Here is what I got for 20 crystals that contain zirconium. The table lists their bulk modulus and Young's modulus, all calculated with EAM in LAMMPS 22 Jul 2025.

| crystal | structure | bulk modulus (GPa) | Young's modulus (GPa) |
|---|---|---|---|
| Zr2Co3Ni | R-3m | 160 | 170 |
| ZrPd6Mo | Pmm2 | 159 | 78 |
| ZrTiW12 | Cmmm | 264 | 327 |
| ZrW2Mo | P2/m | 231 | 275 |
| ZrTiCu2 | P4/mmm | 119 | 111 |
| ZrCu2Pd | P4/mmm | 141 | 96 |
| ZrW | Cmmm | 171 | 146 |
| ZrTaMo | Cmmm | 182 | 176 |
| Zr4CoAg | I422 | 115 | 42 |
| ZrTa | Cmmm | 148 | 140 |
| ZrFe2 | cubic Laves | 209 | 263 |
| ZrAlFe4 | Pmma | 173 | 210 |
| ZrTaCu2 | P4mm | 134 | 109 |
| ZrAg5 | F-43m | 107 | 99 |
| ZrCu6W | Pmm2 | 101 | 97 |
| ZrTaW | Imma | 183 | 208 |
| ZrCu4Pd3 | Im-3m | 130 | 72 |
| Zr2Ti3 | Cm | 101 | 82 |
| ZrPt8 | I4/mmm | 205 | 86 |
| Zr2CuPt | P4/mmm | 131 | 104 |

I find almost equal bulk modulus values for ZrFe2 and ZrPt8, 209 GPa and 205 GPa, but a clear gap in the Young's modulus, 263 GPa against 86 GPa. In general, the bulk modulus and the Young's modulus go up together here. Where the bulk modulus is higher, the Young's modulus tends to be higher too. It doesn't hold for every pair. For ZrPt8 I get a bulk modulus of 205 GPa and a Young's modulus of 86 GPa, for ZrTa a bulk modulus of 148 GPa and a Young's modulus of 140 GPa, so ZrPt8 has the higher bulk modulus but its Young's modulus is lower. The 6 crystals that contain copper have a mean bulk modulus of 126 GPa, the others one of 172 GPa.